Calculations with SevenNet-0 in SevenNet gave the mean nearest-neighbour distance and formation energy shown here. The set covers 8 crystals that contain zirconium.

```
crystal,structure,mean nearest-neighbour distance (Å),formation energy (eV/atom)
Sr2ZrHfO6,Fm-3m,2.25,-3.31
Zr2TiN3,I4/mmm,2.20,-1.70
ZrHf2TiO8,I-42m,1.99,-3.38
Zr3TiSe8,Amm2,2.59,-1.19
ZrNi4As2,P4_2/mnm,2.42,-0.55
Zr2HfN3,P2/m,2.27,-1.74
ZrS2,Fd-3m,2.58,-1.49
ZrSiO4,C222_1,1.74,-2.96
```

- The mean nearest-neighbour distance is largest for Zr3TiSe8 and smallest for ZrSiO4. The two values are 2.59 Å and 1.74 Å.
- In most cases, where the formation energy is higher, the mean nearest-neighbour distance is larger.
- Not all pairs follow the trend. Zr2TiN3 has a higher formation energy than Sr2ZrHfO6 (-1.70 eV/atom vs. -3.31 eV/atom). Its mean nearest-neighbour distance is smaller, though: 2.20 Å vs. 2.25 Å.